Distance to the site's neighbours and maximum gap near the Fermi level of tin-doped crystals that contain phosphorus

The following table collects calculated distance to the site's neighbours and maximum gap near the Fermi level for 10 tin-doped crystals that contain phosphorus. We obtain them with PBEsol in GPAW 26.7.0.

| crystal | crystal structure | defect | mean distance to neighbours (Å) | max. gap near the Fermi level (eV) |
|---|---|---|---|---|
| BP | Imm2 | Sn-doped, −1.2% biaxial strain in the (110) plane, cell of 32 atoms | 2.165 | 0.5 |
| Al5As3P2 | R3m | Sn-doped, cell of 30 atoms | 2.599 | 0.5 |
| Al3SbAsP | P3m1 | Sn-doped, cell of 24 atoms | 2.593 | 0.3 |
| Al2AsP | R3m | Sn-doped, +1.2% biaxial strain in the (0001) plane, cell of 28 atoms | 2.601 | 0.9 |
| Al4AsP3 | I-42m | Sn-doped, −0.5% biaxial strain in the (001) plane, cell of 32 atoms | 2.607 | 0.3 |
| Al5As4P | I-4m2 | Sn-doped, cell of 50 atoms | 2.602 | 1.3 |
| P | – | Sn-doped, sheet, cell of 32 atoms | 2.689 | 1.2 |
| Al4As3P | Pmm2 | Sn-doped, cell of 32 atoms | 2.603 | 0.8 |
| AlInAsP | R3m | Sn-doped, cell of 28 atoms | 2.585 | 1.0 |
| Al2InP3 | P3m1 | Sn-doped, cell of 24 atoms | 2.553 | 0.8 |

The data give no clear link between the distance to the site's neighbours and the maximum gap near the Fermi level.